**Mean nearest-neighbour distance and density of crystals that contain tin from calculation**

For 14 crystals that contain tin, the mean nearest-neighbour distance and density given in the table were obtained from rev-vdW-DF2 calculations performed with VASP 6.6.1. Unlike the other columns, the mean atomic mass was obtained from the formula rather than from the calculations.

```json
[
  {"crystal": "GeSn2C2", "structure": "R3m", "mean atomic mass (u)": 67, "mean nearest-neighbour distance (Å)": 2.1664, "density (g/cm³)": 6.4},
  {"crystal": "ZnSn3O4", "structure": "P4/mmm", "mean atomic mass (u)": 61, "mean nearest-neighbour distance (Å)": 2.1696, "density (g/cm³)": 6.0},
  {"crystal": "HfSnPbC", "structure": "P3m1", "mean atomic mass (u)": 129, "mean nearest-neighbour distance (Å)": 2.4549, "density (g/cm³)": 9.3},
  {"crystal": "SiGe2Sn", "structure": "P-4m2", "mean atomic mass (u)": 73, "mean nearest-neighbour distance (Å)": 2.5120, "density (g/cm³)": 4.7},
  {"crystal": "NbSn4Se2S8", "structure": "P3m1", "mean atomic mass (u)": 65, "mean nearest-neighbour distance (Å)": 2.5915, "density (g/cm³)": 4.8},
  {"crystal": "CdSn3S4", "structure": "P4mm", "mean atomic mass (u)": 75, "mean nearest-neighbour distance (Å)": 2.6561, "density (g/cm³)": 5.0},
  {"crystal": "Sn4AsS2Cl", "structure": "Pm", "mean atomic mass (u)": 81, "mean nearest-neighbour distance (Å)": 2.6689, "density (g/cm³)": 5.2},
  {"crystal": "GeSn3Se8", "structure": "C2/m", "mean atomic mass (u)": 88, "mean nearest-neighbour distance (Å)": 2.6707, "density (g/cm³)": 5.8},
  {"crystal": "Sn2Se3S", "structure": "P2/m", "mean atomic mass (u)": 84, "mean nearest-neighbour distance (Å)": 2.6793, "density (g/cm³)": 5.5},
  {"crystal": "ZnSnTeSe", "structure": "P-6m2", "mean atomic mass (u)": 98, "mean nearest-neighbour distance (Å)": 2.6798, "density (g/cm³)": 4.8},
  {"crystal": "GeSn", "structure": "zinc blende", "mean atomic mass (u)": 96, "mean nearest-neighbour distance (Å)": 2.6826, "density (g/cm³)": 5.3},
  {"crystal": "WSn3Te7S", "structure": "Pm", "mean atomic mass (u)": 122, "mean nearest-neighbour distance (Å)": 2.8039, "density (g/cm³)": 6.9},
  {"crystal": "Sn3Sb6Te7Se5", "structure": "P1", "mean atomic mass (u)": 113, "mean nearest-neighbour distance (Å)": 2.9672, "density (g/cm³)": 6.2},
  {"crystal": "Sn2Te3Se", "structure": "P-6m2", "mean atomic mass (u)": 117, "mean nearest-neighbour distance (Å)": 3.0176, "density (g/cm³)": 6.5}
]
```

A larger mean nearest-neighbour distance is mostly found in crystals whose mean atomic mass is also higher. For HfSnPbC and Sn2Se3S the tendency does not hold. With 129 u, the mean atomic mass of HfSnPbC is higher than the 84 u of Sn2Se3S, yet its mean nearest-neighbour distance, 2.4549 Å, is smaller than 2.6793 Å. Among the crystals in the table, Sn2Te3Se has the largest mean nearest-neighbour distance (3.0176 Å), whereas GeSn2C2 has the smallest (2.1664 Å).

These calculations do not establish that all of the crystals can be made. Some of them exist only on paper.